Computed values: mean nearest-neighbour distance, work function and surface energy of films with (11-20) faces

This table holds calculated mean nearest-neighbour distance, work function and surface energy for 9 films with (11-20) faces. The method was PBE, run in Quantum ESPRESSO 7.5.

```
crystal          crystal structure    film  mean nearest-neighbour distance (Å)  work function (eV)  surface energy (J/m²)
ZrHfC2(11-20)                 R-3m   6.6 Å                               2.1720                3.20                  3.282
VB2(11-20)                  P6/mmm   9.0 Å                               1.9002                5.19                  3.149
NbN(11-20)                 WC type  10.4 Å                               2.1706                4.07                  2.853
ScVC2(11-20)                  R-3m   6.1 Å                               1.9850                3.35                  2.301
Zr2CS(11-20)              P6_3/mmc   6.8 Å                               2.3231                3.35                  2.190
VNiF(11-20)                    R3m   5.2 Å                               2.0934                4.23                  1.178
AuPdSn2(11-20)               P-3m1   8.4 Å                               2.7464                4.44                  0.779
CuAuSnBi(11-20)               P3m1   6.7 Å                               2.7052                4.44                  0.567
ZnCd(11-20)                WC type   5.8 Å                               2.7051                3.75                  0.372
```

Here mean nearest-neighbour distance and surface energy mostly move in opposite directions. A larger mean nearest-neighbour distance usually comes with a lower surface energy. ZrHfC2(11-20) and ScVC2(11-20) break the pattern. With 2.1720 Å against 1.9850 Å, ZrHfC2(11-20) has the larger mean nearest-neighbour distance. Its surface energy of 3.282 J/m² is higher than the 2.301 J/m² of ScVC2(11-20). The mean nearest-neighbour distance ranges from 1.9002 Å for VB2(11-20) to 2.7464 Å for AuPdSn2(11-20).